Minimum direct gap and ionisation energy computed for films that contain oxygen

For this table I ran GPAW 26.7.0 with PBEsol on 12 films that contain oxygen and took their minimum direct gap and ionisation energy from the output. All structures had been relaxed with HSE06 first, and I used them as they were.

```
crystal         crystal structure    film  minimum direct gap (eV)  ionisation energy (eV)
Li2O(311)            antifluorite   5.5 Å                      2.5                    3.50
GaHO2(010)                   Pnma   7.4 Å                      2.6                    6.66
ScVO4(101)                 I4_1/a  13.2 Å                      2.6                    6.56
TeO2(100)                P4_12_12  12.1 Å                      2.9                    5.31
TaGaO4(010)                  P2/c  16.7 Å                      3.1                    7.55
ZrGe2O6(10-11)              P-31m  12.4 Å                      3.1                    7.13
TiO2(101)                I4_1/amd   3.5 Å                      3.3                    7.80
HfGeO4(101)                I4_1/a   8.8 Å                      3.4                    6.20
HfO2(110)                  P2_1/c  10.8 Å                      3.9                    6.03
SrTa2O6(11-20)              P-31m   5.3 Å                      4.2                    6.62
YTaO4(110)                   C2/c   4.7 Å                      4.4                    6.41
BeO(101)                 P4_2/mnm   7.0 Å                      6.0                    6.98
```

Ionisation energy and minimum direct gap don't seem to be connected here in any obvious way. The minimum direct gap ranges from 2.5 eV for Li2O(311) up to 6.0 eV for BeO(101).